# Calculated minimum optical phonon frequency and maximum zone-centre phonon frequency without LO shift of crystals that contain sulfur

The table gives the minimum optical phonon frequency and maximum zone-centre phonon frequency without LO shift of 19 crystals that contain sulfur, all of which I computed at the rev-vdW-DF2 level using CP2K.

| crystal | structure | min. optical phonon at Γ (cm⁻¹) | max. phonon at Γ, no LO shift (cm⁻¹) |
|---|---|---|---|
| Al2SeS | P-6m2 | 27.01 | 475.6 |
| MoSeS | P-6m2 | 24.94 | 451.6 |
| NbS2 | CdI2 type | 219.13 | 392.9 |
| TaMoSe2S2 | P-6m2 | 16.49 | 391.2 |
| PtReS4 | C2/m | 87.05 | 372.7 |
| Ti2SnS6 | P-3m1 | 29.78 | 368.7 |
| WSnS4 | P2/m | -46.81 | 357.2 |
| PtMoS4 | C2/m | -79.21 | 354.2 |
| HfNbS4 | P2/m | 74.94 | 350.2 |
| HfSnS4 | P-3m1 | 33.63 | 344.0 |
| PtSnS4 | P-3m1 | 29.25 | 338.3 |
| SnS2 | P6_3mc | 31.67 | 336.8 |
| PtSnS4 | P2/m | 100.20 | 328.5 |
| ZrSnSe2S2 | P2/m | 34.25 | 297.0 |
| CaYSbS | P4/mmm | 22.98 | 266.5 |
| Bi2S3 | R-3m | 45.31 | 259.0 |
| Cd4Se3S | P-43m | 24.91 | 245.6 |
| Bi2TeS2 | R-3m | 46.46 | 232.1 |
| As2Te2S | R3m | -30.70 | 216.3 |

NbS2 shows the highest minimum optical phonon frequency in the table, 219.13 cm⁻¹, while PtMoS4 shows the lowest, -79.21 cm⁻¹. Sorting the crystals by maximum zone-centre phonon frequency without LO shift reveals no clear pattern in the minimum optical phonon frequency. Although the maximum zone-centre phonon frequency without LO shift of WSnS4 (357.2 cm⁻¹) is close to that of HfNbS4 (350.2 cm⁻¹), their minimum optical phonon frequencies differ markedly, at -46.81 cm⁻¹ and 74.94 cm⁻¹.

I report imaginary phonon frequencies in this table as negative numbers. Any such value means that the structure is not stable in the given form.